For 18 films that contain oxygen, the ionisation energy, electron affinity and minimum direct gap have been calculated with revPBE, using SIESTA 5.4.2. The results are collected in the table below. All calculations start from structures that had previously been relaxed with PBEsol.

```
crystal         crystal structure                   film  ionisation energy (eV)  electron affinity (eV)  minimum direct gap (eV)
MgGeO3(100)                  C2/m                  6.2 Å                     7.6                     3.9                    3.845
ZrO2(100)                  P2_1/c                  5.1 Å                     7.0                     3.6                    3.496
Ga2O3(100)                   C2/m                 11.9 Å                     6.9                     4.5                    2.332
SnO2(001)                  rutile                  6.4 Å                     6.5                     5.7                    0.794
HfTiO4(010)              P2_12_12                  5.1 Å                     6.4                     3.4                    3.058
Si5S2O8(10-10)                  –  7 Å, S at the surface                     6.4                     5.1                    1.279
Li2TiO3(010)                 C2/c                 12.8 Å                     6.2                     4.2                    1.938
HfSiO4(100)                Pmn2_1                  7.5 Å                     5.9                     2.4                    3.505
MgSiO3(001)                  C2/m                 16.5 Å                     5.8                     2.9                    2.874
BaScIO2(100)                 Cmcm                 12.1 Å                     5.6                     3.8                    1.945
ZrTiO4(100)                  C2/m                 10.1 Å                     5.5                     3.5                    2.114
La2MgTiO6(010)             P2_1/c                  5.6 Å                     5.0                     1.6                    3.482
Sr2HfSnO6(100)               I4/m                  5.7 Å                     4.8                     1.7                    3.276
Mg2CdO3(100)                 C2/m                 19.8 Å                     4.4                     2.5                    2.224
HfO2(100)                P4_2/nmc                  5.3 Å                     4.3                     1.6                    2.751
LuYO3(11-20)                 P3m1                  7.2 Å                     4.0                     0.9                    3.194
Sc2O3(0001)                  R-3c                  4.7 Å                     3.6                     0.9                    3.184
TiWO4(100)                   Imm2                  8.0 Å                     3.1                     2.9                    0.354
```

Where the ionisation energy is higher, the electron affinity is usually larger too. The comparison of La2MgTiO6(010) with TiWO4(100) runs against this tendency. Although the ionisation energy of La2MgTiO6(010) is higher, at 5.0 eV compared with 3.1 eV, its electron affinity of 1.6 eV is smaller than the 2.9 eV of TiWO4(100). Although the ionisation energy of SnO2(001) (6.5 eV) is close to that of HfTiO4(010) (6.4 eV), their electron affinities differ markedly, at 5.7 eV and 3.4 eV.